### Maximum gap near the Fermi level and substitution energy of point defects in crystals that contain arsenic

We calculated maximum gap near the Fermi level and substitution energy for 8 point defects in crystals that contain arsenic with PBEsol, using Quantum ESPRESSO, and put the results in the table below.

| crystal | crystal structure | defect | max. gap near the Fermi level (eV) | substitution energy (eV) |
|---|---|---|---|---|
| B6As | R-3m | Se-doped, cell of 28 atoms | 1.9 | 1.39 |
| Ca6As2Br3Cl3 | P-4m2 | S-doped, cell of 28 atoms | 1.6 | 2.09 |
| Al3InAs3P | Cm | Cd-doped, cell of 32 atoms | 1.2 | 1.00 |
| Al2GaAsP2 | P3m1 | Zn-doped, cell of 24 atoms | 1.1 | 1.18 |
| Ag3AsS3 | R3c | Sb-doped, cell of 28 atoms | 0.7 | -0.28 |
| Al3SbAs2 | Imm2 | Ge-doped, cell of 30 atoms | 0.7 | 0.86 |
| Al7Sb3As2P2 | R3m | Si-doped, cell of 42 atoms | 0.6 | 1.80 |
| Ga3As2P | P3m1 | C-doped, cell of 24 atoms | 0.6 | 2.79 |

Of all the crystals listed, C-doped Ga3As2P comes out with the highest substitution energy, 2.79 eV, while Sb-doped Ag3AsS3 has the lowest, -0.28 eV. There's no obvious trend connecting maximum gap near the Fermi level with substitution energy in these data.